The table below lists the work function and surface energy of 10 films with (110) faces. I calculated all values with r2SCAN in the unnamed code.

\begin{tabular}{lrrrr}
\hline
crystal & crystal structure & film & work function (eV) & surface energy (J/m²) \\
\hline
Ta4WMo5(110) & P4/mmm & 6.8 Å & 4.70 & 3.11 \\
Ta8Co(110) & I4/mmm & 6.8 Å & 4.90 & 2.76 \\
Nb8In(110) & I4/mmm & 13.9 Å & 4.51 & 2.58 \\
VRu(110) & CsCl type & 16.8 Å & 4.64 & 2.45 \\
TiAlCu2(110) & Heusler & 6.3 Å & 4.59 & 1.96 \\
Sc2Ta2GaAs(110) & F222 & 4.5 Å & 3.83 & 1.69 \\
TiH2(110) & fluorite & 4.7 Å & 3.25 & 1.67 \\
LaPt2Si2(110) & P4/nmm & 4.3 Å & 3.89 & 1.36 \\
Sc5NiAg4(110) & P4/mmm & 6.9 Å & 3.47 & 1.24 \\
La2GaIn(110) & P4/mmm & 10.7 Å & 2.89 & 0.86 \\
\hline
\end{tabular}

On the whole, work function rises with surface energy in this table, though not in every case. Not every pair fits. The work function of Ta4WMo5(110) is smaller than that of Ta8Co(110) (4.70 eV against 4.90 eV), although the surface energy of Ta4WMo5(110) is higher (3.11 J/m² against 2.76 J/m²). The surface energy ranges from 0.86 J/m² for La2GaIn(110) up to 3.11 J/m² for Ta4WMo5(110). Averaged over the 3 crystals that contain tantalum, the surface energy is 2.52 J/m², against 1.73 J/m² for the rest.